What follows is a table of 20 elemental crystals. The density, volume per atom and longitudinal speed of sound given for each were calculated in UPET 0.3.1 with PET-OMAD-S.

| crystal | structure | density (g/cm³) | volume per atom (Å³) | longitudinal speed of sound (km/s) |
|---|---|---|---|---|
| Sr | C2/m | 2.79 | 52.07 | 2.7 |
| In | Cmce | 6.78 | 28.12 | 2.9 |
| Te | P4/mmm | 6.81 | 31.11 | 2.9 |
| Sb | bcc | 7.79 | 25.94 | 3.4 |
| Sn | diamond | 5.67 | 34.79 | 3.4 |
| Y | hcp | 4.71 | 31.33 | 3.7 |
| Zn | hcp | 7.75 | 14.01 | 3.9 |
| Ag | P6_3/mmc | 10.78 | 16.62 | 4.0 |
| Ca | I4/mmm | 1.64 | 40.50 | 4.2 |
| Ge | I4/mmm | 4.98 | 24.22 | 4.4 |
| Pd | R-3m | 12.12 | 14.58 | 4.5 |
| Ge | diamond | 5.29 | 22.80 | 4.7 |
| As | Pm-3m | 6.36 | 19.55 | 4.7 |
| Cu | P6_3/mmc | 9.32 | 11.33 | 4.9 |
| Sc | fcc | 3.17 | 23.56 | 5.1 |
| Mg | fcc | 1.79 | 22.53 | 5.9 |
| Rh | R-3m | 12.68 | 13.48 | 6.2 |
| Ru | fcc | 12.55 | 13.37 | 6.9 |
| Fe | fcc | 9.41 | 9.86 | 7.7 |
| C | I4/mmm | 3.36 | 5.94 | 16.8 |

Crystals with a larger volume per atom tend to have a lower longitudinal speed of sound, though the rule is not without exceptions. Exceptions exist, and Sc and Zn provide one. Although Sc has the larger volume per atom of the two, 23.56 Å³ against 14.01 Å³, its longitudinal speed of sound of 5.1 km/s is higher than that of Zn, 3.9 km/s. The volume per atom spans a range from 5.94 Å³ for C up to 52.07 Å³ for Sr.